I computed band gap and formation energy for 19 crystals that contain fluorine with PBEsol, using GPAW 26.7.0. The results are in the table. The mean atomic mass column comes straight from the formula.

```
crystal             band gap (eV)  formation energy (eV/atom)  mean atomic mass (u)
Na2HF (P4/mmm)              3.442                     -1.4482                    16
Al4N3F3 (C2)                2.955                     -1.9554                    21
Sc4N3F3 (C2)                1.857                     -2.5348                    28
CsKH2F4 (I422)              6.503                     -2.2925                    31
SrMgF4 (P4/mmm)             5.713                     -3.5642                    31
BeCdF4 (Cmmm)               3.731                     -2.4583                    33
Ca2PbF6 (P-3m1)             4.603                     -3.3816                    45
Cs2SiF6 (Fm-3m)             7.211                     -3.1781                    45
Rb3YF6 (I4/mmm)             5.104                     -3.2276                    46
SrClF (P6_3/mmc)            5.446                     -3.2321                    47
PdF2 (rutile)               0.000                     -0.9981                    48
HfTiN2F2 (P-4m2)            2.217                     -2.1323                    49
K2PtF4 (I4/mmm)             0.000                     -1.8884                    50
In4N3F3 (C2)                0.000                     -0.8975                    56
Y3Si2F (P-4m2)              0.000                     -1.1560                    57
Cs2NaBiF6 (P4/mmm)          3.156                     -2.5945                    61
BaClF (P4/nmm)              5.240                     -3.3097                    64
TaTeF2 (P4/mmm)             0.000                     -1.6616                    87
Au4PF (P-43m)               0.356                      0.0762                   140
```

I split the table: 3 crystals contain caesium, with a mean band gap of 5.623 eV. The rest have a mean of 2.542 eV. Crystals with a higher formation energy mostly have a smaller band gap. CsKH2F4 and Ca2PbF6 go against this. CsKH2F4 has the higher formation energy (-2.2925 eV/atom against -3.3816 eV/atom), yet its band gap is larger: 6.503 eV against 4.603 eV.